Using PET-OMAD-S within UPET, we calculated the mean nearest-neighbour distance and surface energy of 18 films that contain tin. The results are collected in the table.

<table>
<tr><th>crystal</th><th>crystal structure</th><th>film</th><th>mean nearest-neighbour distance (Å)</th><th>surface energy (J/m²)</th></tr>
<tr><td>HfSnO4(001)</td><td>P2_1/c</td><td>8.0 Å</td><td>2.0009</td><td>1.5</td></tr>
<tr><td>Si2GeSnC2(11-20)</td><td>P3m1</td><td>7.0 Å</td><td>1.9761</td><td>1.1</td></tr>
<tr><td>Ti2ZnSn(110)</td><td>Pmmm</td><td>7.1 Å</td><td>2.7492</td><td>1.3</td></tr>
<tr><td>Ca2Sn(001)</td><td>Pnma</td><td>14.4 Å</td><td>3.1768</td><td>1.0</td></tr>
<tr><td>WGeSn(100)</td><td>C2/m</td><td>8.6 Å</td><td>2.7247</td><td>1.1</td></tr>
<tr><td>Sn2TeSe(11-20)</td><td>R-3m</td><td>8.6 Å</td><td>2.8274</td><td>0.3</td></tr>
<tr><td>CuAu3Sn4(100)</td><td>C2/m</td><td>11.0 Å</td><td>2.6404</td><td>1.0</td></tr>
<tr><td>SnPb2S3(001)</td><td>Immm</td><td>12.4 Å</td><td>2.7346</td><td>0.4</td></tr>
<tr><td>Si3GeSnC3(11-20)</td><td>P3m1</td><td>5.0 Å</td><td>1.9278</td><td>1.3</td></tr>
<tr><td>Cu2AuSn(100)</td><td>Ama2</td><td>6.5 Å</td><td>2.6052</td><td>1.0</td></tr>
<tr><td>PbSnS2(010)</td><td>Amm2</td><td>10.2 Å</td><td>2.5905</td><td>0.5</td></tr>
<tr><td>HfSn2(0001)</td><td>P6_222</td><td>7.7 Å</td><td>2.9713</td><td>1.2</td></tr>
<tr><td>MgCuSn(110)</td><td>half-Heusler</td><td>6.5 Å</td><td>2.6017</td><td>0.9</td></tr>
<tr><td>LiAuSn(10-10)</td><td>P6_3/mmc</td><td>4.1 Å</td><td>2.7418</td><td>1.0</td></tr>
<tr><td>Y2Al3SiSn(010)</td><td>Cm</td><td>4.1 Å</td><td>2.7006</td><td>1.1</td></tr>
<tr><td>CuSn(10-10)</td><td>NiAs type</td><td>3.5 Å</td><td>2.5362</td><td>0.8</td></tr>
<tr><td>Al2Sn(11-20)</td><td>P6_222</td><td>11.2 Å</td><td>2.8237</td><td>0.6</td></tr>
<tr><td>Cu2AgAuSn2(100)</td><td>I4mm</td><td>6.2 Å</td><td>2.6337</td><td>0.9</td></tr>
</table>

For the crystals listed, the mean nearest-neighbour distance shows no evident dependence on the surface energy. The surface energy ranges from 0.3 J/m² for Sn2TeSe(11-20) to 1.5 J/m² for HfSnO4(001).